**Point defects in crystals that contain lithium: defect formation energy and maximum shift of a host atom**

Calculations with PBE in VASP gave the defect formation energy and maximum shift of a host atom of 18 point defects in crystals that contain lithium, which are collected in the table.

```
crystal      crystal structure                                                                         defect  defect formation energy (eV)  max. shift of a host atom (Å)
LiBiF6                     R-3                                              Li interstitial, cell of 33 atoms                          −4.3                          0.246
Li3Zn2SbO6                C2/m                                            Li-on-Zn antisite, cell of 36 atoms                           0.2                          0.164
LiMgSb            half-Heusler                                                   Li vacancy, cell of 47 atoms                           0.3                          0.588
Li2BrCl                   R-3m                                            Br-on-Cl antisite, cell of 28 atoms                           0.5                          0.080
Li2Zn                      R3m                                     Li vacancy (site 1 of 2), cell of 26 atoms                           0.6                          0.096
Li2CuS2                  P-4m2                                               S interstitial, cell of 31 atoms                           0.6                          1.084
LiScCoH5                P4/nmm                                      H vacancy (3-fold site), cell of 31 atoms                           0.6                          2.117
LiMg                      Amm2        Li vacancy, −1.5% biaxial strain in the (10-10) plane, cell of 31 atoms                           0.8                          0.063
LiPd2Sn                Heusler                                            Sn-on-Li antisite, cell of 32 atoms                           1.4                          0.098
LiBC                  P6_3/mmc                                              B-on-C antisite, cell of 54 atoms                           2.1                          0.070
Li4ZnCd3As4              P-43m                                                   As vacancy, cell of 23 atoms                           2.2                          0.432
LiMgH3                     R3c                                            Mg-on-Li antisite, cell of 70 atoms                           2.2                          0.112
NaLiTa2O4                P-3m1  Na-on-Ta antisite, −0.8% biaxial strain in the (0001) plane, cell of 32 atoms                           2.7                          0.086
Li2Mg4NiPt                R-3m                                            Mg-on-Pt antisite, cell of 32 atoms                           2.8                          0.145
LiTi2O4                 spinel                                                   Ti vacancy, cell of 27 atoms                           3.1                          0.259
LiCrO2                    C2/m                                            Cr-on-Li antisite, cell of 32 atoms                           4.2                          0.094
Li2NbBiO6                   R3                                     Li vacancy (3-fold site), cell of 39 atoms                           5.2                          0.234
KLiTi4O8                 F-43m                                      O vacancy (4-fold site), cell of 27 atoms                           5.8                          0.271
```

The defect formation energy ranges from −4.3 eV for the Li interstitial in LiBiF6 to 5.8 eV for the O vacancy in KLiTi4O8. Within this set, the defect formation energy gives no clear indication of the maximum shift of a host atom. The mean defect formation energy is 3.5 eV among the 6 crystals that contain oxygen and 0.8 eV among the remainder. Each defect is neutral. Atoms added or removed are exchanged with the pure elements, and the energies refer to this.